The table below lists the mean nearest-neighbour distance and work function of 10 films with (10-10) faces that contain aluminium, which I calculated with PBEsol in GPAW 26.7.0.

```
crystal	crystal structure	film	mean nearest-neighbour distance (Å)	work function (eV)
Ti3Al(10-10)	–	10 Å, Al at the surface	2.7871	4.65
Al4Ga5Sn(10-10)	–	8 Å, Sn at the surface	2.7640	4.06
Al(10-10)	hcp	4.9 Å	2.7365	4.16
HfAl2(10-10)	P6_3/mmc	4.5 Å	2.6931	3.93
Al5Mo(10-10)	P6_322	12.7 Å	2.6867	4.09
Ti2NbAl3(10-10)	P-3m1	11.7 Å	2.6532	4.12
AlP(10-10)	NiAs type	15.5 Å	2.4885	5.72
AlCu(10-10)	R-3m	5.6 Å	2.4870	4.44
ZnAlNiSn(10-10)	–	7 Å, Al at the surface	2.4439	4.31
AlB3N4(10-10)	–	9 Å, Al at the surface	1.5695	3.89
```

The mean nearest-neighbour distance ranges from 1.5695 Å for AlB3N4(10-10) to 2.7871 Å for Ti3Al(10-10). In this table I see no clear relation between the work function and the mean nearest-neighbour distance. A similar work function does not imply a similar mean nearest-neighbour distance, as HfAl2(10-10) and AlB3N4(10-10) show: their work functions are 3.93 eV and 3.89 eV, their mean nearest-neighbour distances 2.6931 Å and 1.5695 Å.